For 8 crystals that contain nickel, we calculated the formation energies with PBEsol, using VASP 6.6.1. The results are collected in the table below. The mean atomic mass is listed for reference and follows from the formula, not from any calculation.

```
crystal             mean atomic mass (u)  formation energy (eV/atom)
FeNi2Au (R-3m)                        93                        0.12
SmIn2FeNi (I-4m2)                     99                        0.00
NiAuSn6Bi2 (C2)                      139                       -0.10
FeNiPt2 (Cmmm)                       126                       -0.16
InNi4Si (P-6m2)                       63                       -0.24
Co2Ni2SiGe (Pm)                       56                       -0.44
Al2NiCu (Heusler)                     44                       -0.46
Sr2CoNiO6 (P4/mmm)                    39                       -1.73
```

In most cases, the crystal with the higher mean atomic mass also has the higher formation energy. Compare NiAuSn6Bi2 and FeNi2Au: NiAuSn6Bi2 has a higher mean atomic mass, 139 u against 93 u, and still its formation energy of -0.10 eV/atom is lower than the 0.12 eV/atom of FeNi2Au. The mean formation energy is -0.01 eV/atom among the 3 crystals that contain iron and -0.59 eV/atom among all others. Keep in mind that a calculation like this cannot tell whether each of these crystals can be made, and some are known only on paper.